**Mean nearest-neighbour distance, elastic constant C44 and elastic constant C12 of crystals of space group Pm-3m**

The table below lists the mean nearest-neighbour distance, elastic constant C44 and elastic constant C12 of 8 crystals of space group Pm-3m, all calculated with PET-OMAD-S in UPET.

| crystal | mean nearest-neighbour distance (Å) | C44 (GPa) | C12 (GPa) |
|---|---|---|---|
| Ta3InC | 2.32 | 40 | 138 |
| CdNi3C | 2.06 | 58 | 124 |
| NbO | 2.10 | 88 | 117 |
| YGa3N4 | 2.23 | 144 | 101 |
| Sc3ZrN4 | 2.24 | 165 | 83 |
| Te3Se5 | 2.93 | 10 | 39 |
| Sc3GaC | 2.40 | 72 | 35 |
| SrCa3S | 3.05 | 14 | 17 |

Mean nearest-neighbour distance and elastic constant C12 tend to move in opposite directions here. The crystals with a larger mean nearest-neighbour distance mostly show a lower elastic constant C12. Compare Ta3InC and NbO: Ta3InC has a mean nearest-neighbour distance of 2.32 Å and NbO one of 2.10 Å, so Ta3InC has the larger mean nearest-neighbour distance. Its elastic constant C12 is higher, though: 138 GPa for Ta3InC, 117 GPa for NbO.